### Mean nearest-neighbour distance and surface energy calculated for films that contain aluminium

The following table reports calculated mean nearest-neighbour distance and surface energy for 14 films that contain aluminium, obtained with MACE-MPA-0+D3(BJ) in MACE 0.3.16.

| crystal | crystal structure | film | mean nearest-neighbour distance (Å) | surface energy (J/m²) |
|---|---|---|---|---|
| ScAl3Ga2N6(010) | C2/m | 13.4 Å | 2.00 | 2.754 |
| AlN(10-10) | wurtzite | 8.1 Å | 1.83 | 2.469 |
| AlInO3(11-20) | R3c | 10.4 Å | 1.92 | 1.607 |
| AlIn2Cu3O6(100) | C2/m | 15.2 Å | 1.91 | 1.502 |
| Al4GeO8(001) | C2/m | 7.6 Å | 1.79 | 1.477 |
| Al2GaP3(010) | Imm2 | 11.6 Å | 2.34 | 1.112 |
| Al2GaAs2P(010) | Imm2 | 12.0 Å | 2.38 | 0.901 |
| GaAlAs2(010) | Cm | 17.9 Å | 2.44 | 0.802 |
| Al3P2N(11-20) | P3m1 | 7.2 Å | 2.09 | 0.795 |
| Al4SbAs3(010) | Cm | 4.1 Å | 2.45 | 0.775 |
| AlAs(001) | Pa-3 | 13.9 Å | 2.42 | 0.715 |
| Al2InSbAs2(100) | Imm2 | 10.5 Å | 2.51 | 0.706 |
| AlSb(110) | zinc blende | 6.5 Å | 2.64 | 0.695 |
| Al4GaSb5(11-20) | R3m | 6.5 Å | 2.64 | 0.687 |

In general, the surface energy decreases as the mean nearest-neighbour distance increases, so that a larger mean nearest-neighbour distance mostly goes with a lower surface energy. This trend is not without exceptions. ScAl3Ga2N6(010) has a larger mean nearest-neighbour distance than Al4GeO8(001) (2.00 Å against 1.79 Å), yet its surface energy is higher (2.754 J/m² against 1.477 J/m²). A similar inversion also appears for Al2GaAs2P(010) relative to Al3P2N(11-20): its mean nearest-neighbour distance is larger (2.38 Å against 2.09 Å), while its surface energy of 0.901 J/m² is higher than the value of 0.795 J/m² obtained for Al3P2N(11-20). Among the crystals considered, ScAl3Ga2N6(010) has the highest surface energy (2.754 J/m²), whereas Al4GaSb5(11-20) has the lowest surface energy (0.687 J/m²). The mean surface energy is 2.006 J/m² among the 3 crystals that contain nitrogen and 0.998 J/m² among the remaining ones.